### Results for films with (010) faces: minimum direct gap and electron affinity

The following table covers 10 films with (010) faces. It shows their calculated minimum direct gap and electron affinity, obtained with PBEsol in VASP. Before these calculations, each structure had been relaxed with PBE.

```
crystal	crystal structure	film	minimum direct gap (eV)	electron affinity (eV)
Al4SbAsP2(010)	Cm	6.1 Å	0.2	5.116
Al2AsP(010)	Cm	6.0 Å	0.3	5.155
SiGe(010)	Imm2	11.9 Å, H-capped	0.9	3.532
Ga3AlAs4(010)	Cm	10.2 Å	1.2	3.997
SnSiO4(010)	Cmmm	16.3 Å	1.4	5.878
GaInS3(010)	Cm	7.7 Å	1.9	4.440
Na2S(010)	Pnma	8.6 Å	1.9	2.109
MgV2O6(010)	C2/m	5.2 Å	2.5	5.171
ZrHfO4(010)	Pmmn	5.4 Å	2.6	2.331
SiGeO4(010)	P2_12_12	4.7 Å	3.5	4.278
```

The minimum direct gap does not follow the electron affinity in any obvious way. Neither one rises or falls with the other across the table. Although Al4SbAsP2(010) and MgV2O6(010) agree closely in electron affinity (5.116 eV against 5.171 eV), they differ clearly in minimum direct gap. The values are 0.2 eV and 2.5 eV. For the minimum direct gap, a mean of 0.6 eV holds for the 3 crystals that contain aluminium, and a mean of 2.1 eV for the others. Of all the crystals here, SiGeO4(010) has the largest minimum direct gap, with 3.5 eV. The smallest minimum direct gap is found for Al4SbAsP2(010), with 0.2 eV.